The maximum zone-centre phonon frequency without LO shift and bulk modulus of crystals that contain lead

The table covers 16 crystals that contain lead. For each one it lists the maximum zone-centre phonon frequency without LO shift and bulk modulus, as calculated in MACE 0.3.16 with MACE-MPA-0.

```
crystal            structure  max. phonon at Γ, no LO shift (cm⁻¹)  bulk modulus (GPa)
ZrRuPb2O6              Fm-3m                                 755.9              161.71
V3PbO8                  Cmmm                                 714.3              189.96
Ba3ZrPb2O9             P-3m1                                 700.8              117.54
NbInPb2O6               Amm2                                 698.4               81.35
PbSbAsO6                P312                                 656.2               99.10
SnPbO3      cubic perovskite                                 623.5              148.31
Sc2TiPbO6             Pmn2_1                                 620.9              127.48
MgPt6PbO8               Pm-3                                 525.5              184.03
CaPt6PbO8               Pm-3                                 497.1              185.23
Si5Sn2Pb                Cmm2                                 370.4               55.98
Li6NiPb2               P-62m                                 327.1               27.70
MgHgPb2As4               I-4                                 283.8               43.57
BaCa2PbO              P4/mmm                                 229.8               43.95
Mg10CdPb               P-62m                                 223.4               36.77
InAu2Sn2Pb               R3m                                 113.0               56.26
CdPbTe2                 C2/m                                 102.3               38.74
```

As a rule, the crystals with a higher bulk modulus also have a higher maximum zone-centre phonon frequency without LO shift, though the rule is not strict. A counterexample is CaPt6PbO8, which has a higher bulk modulus than Ba3ZrPb2O9 (185.23 GPa against 117.54 GPa) and still a maximum zone-centre phonon frequency without LO shift that is lower (497.1 cm⁻¹ against 700.8 cm⁻¹).

Calculations of this kind do not show whether all of these crystals can be made. Some of them exist only on paper.